Below are 10 films that contain phosphorus with their band gap and mean nearest-neighbour distance, each calculated with PBEsol using VASP.

| crystal | crystal structure | film | band gap (eV) | mean nearest-neighbour distance (Å) |
|---|---|---|---|---|
| NaLiAsPN4(100) | I-4 | 12.4 Å | 1.17 | 1.7942 |
| Mn3BP2(001) | – | 9 Å, B at the surface | 0.00 | 2.1162 |
| GaInBP3(11-20) | P3m1 | 5.6 Å | 0.00 | 2.1722 |
| SrCo2P2(101) | I4/mmm | 3.5 Å | 0.00 | 2.3088 |
| AlP(110) | zinc blende | 13.6 Å | 0.94 | 2.3476 |
| LiGaCuPTe(110) | – | 10 Å, Cu at the surface | 0.00 | 2.4413 |
| Al6Sb3AsP2(010) | Cm | 6.2 Å | 0.00 | 2.4439 |
| Ga2SbP(110) | – | 9 Å, P at the surface | 0.35 | 2.4527 |
| In3AsP2(11-20) | P3m1 | 4.2 Å | 1.65 | 2.5065 |
| Ga2InSb2P(100) | I-4m2 | 6.4 Å | 0.00 | 2.5470 |

Sorting the crystals by band gap does not put them in any recognizable order of mean nearest-neighbour distance. Of all the crystals listed, Ga2InSb2P(100) has the largest mean nearest-neighbour distance (2.5470 Å) and NaLiAsPN4(100) the smallest (1.7942 Å).